Oxygen vacancies: maximum gap near the Fermi level and defect formation energy

This table lists maximum gap near the Fermi level and defect formation energy for 16 oxygen vacancies. All values were calculated with PBEsol in VASP.

```json
[
  {"crystal": "TeO2", "crystal structure": "P4_12_12", "defect": "O vacancy, cell of 23 atoms", "max. gap near the Fermi level (eV)": 1.45, "defect formation energy (eV)": 2.712},
  {"crystal": "SnO", "crystal structure": "–", "defect": "O vacancy, sheet, cell of 35 atoms", "max. gap near the Fermi level (eV)": 1.37, "defect formation energy (eV)": 4.092},
  {"crystal": "GeSn3O8", "crystal structure": "C2/m", "defect": "O vacancy (site 1 of 3), cell of 35 atoms", "max. gap near the Fermi level (eV)": 1.11, "defect formation energy (eV)": 4.110},
  {"crystal": "Na4SnO3", "crystal structure": "Cc", "defect": "O vacancy (site 2 of 3), cell of 31 atoms", "max. gap near the Fermi level (eV)": 1.17, "defect formation energy (eV)": 4.339},
  {"crystal": "MgZn2O3", "crystal structure": "P3m1", "defect": "O vacancy (site 3 of 6), cell of 35 atoms", "max. gap near the Fermi level (eV)": 1.06, "defect formation energy (eV)": 4.391},
  {"crystal": "Hf2SiSnO8", "crystal structure": "Immm", "defect": "O vacancy (next to 2 Hf and 1 Sn), cell of 35 atoms", "max. gap near the Fermi level (eV)": 1.85, "defect formation energy (eV)": 4.401},
  {"crystal": "SiGe2SnO8", "crystal structure": "Immm", "defect": "O vacancy (next to 1 Ge, 1 Si and 1 Sn), cell of 35 atoms", "max. gap near the Fermi level (eV)": 1.76, "defect formation energy (eV)": 4.515},
  {"crystal": "ZrSi3O8", "crystal structure": "P3", "defect": "O vacancy (site 3 of 4), cell of 35 atoms", "max. gap near the Fermi level (eV)": 4.81, "defect formation energy (eV)": 5.306},
  {"crystal": "Mg3ZnO4", "crystal structure": "R-3m", "defect": "O vacancy (next to 3 Mg and 3 Zn), cell of 31 atoms", "max. gap near the Fermi level (eV)": 2.05, "defect formation energy (eV)": 5.338},
  {"crystal": "Mg2Zn2CdO5", "crystal structure": "R3m", "defect": "O vacancy (site 2 of 5), cell of 29 atoms", "max. gap near the Fermi level (eV)": 0.23, "defect formation energy (eV)": 5.375},
  {"crystal": "MgZn4O5", "crystal structure": "R3m", "defect": "O vacancy (site 4 of 5), cell of 29 atoms", "max. gap near the Fermi level (eV)": 0.63, "defect formation energy (eV)": 5.410},
  {"crystal": "YTaSi2O8", "crystal structure": "I-4", "defect": "O vacancy (site 2 of 2), cell of 23 atoms", "max. gap near the Fermi level (eV)": 1.67, "defect formation energy (eV)": 5.499},
  {"crystal": "AlGaCu2O4", "crystal structure": "C2/m", "defect": "O vacancy (next to 3 Al and 1 Cu), +2.4% biaxial strain in the (10-10) plane, cell of 31 atoms", "max. gap near the Fermi level (eV)": 1.06, "defect formation energy (eV)": 5.874},
  {"crystal": "ScAlIn2O6", "crystal structure": "P-6m2", "defect": "O vacancy (next to 3 Al), cell of 39 atoms", "max. gap near the Fermi level (eV)": 1.18, "defect formation energy (eV)": 6.078},
  {"crystal": "Al4SiO8", "crystal structure": "C2/m", "defect": "O vacancy (next to 3 Al), cell of 25 atoms", "max. gap near the Fermi level (eV)": 3.63, "defect formation energy (eV)": 6.285},
  {"crystal": "Al3GaO6", "crystal structure": "Cm", "defect": "O vacancy (site 6 of 6), cell of 29 atoms", "max. gap near the Fermi level (eV)": 2.60, "defect formation energy (eV)": 6.559}
]
```

The maximum gap near the Fermi level ranges from 0.23 eV for the O vacancy in Mg2Zn2CdO5 to 4.81 eV for the O vacancy in ZrSi3O8. Knowing the defect formation energy of a crystal here says little about its maximum gap near the Fermi level.

The O vacancy in ZrSi3O8 and the O vacancy in MgZn4O5 share almost the same defect formation energy: 5.306 eV against 5.410 eV. Their maximum gap near the Fermi level differs clearly: 4.81 eV against 0.63 eV. The mean maximum gap near the Fermi level is 2.74 eV for the 5 crystals that contain silicon. For the remaining crystals it is 1.26 eV.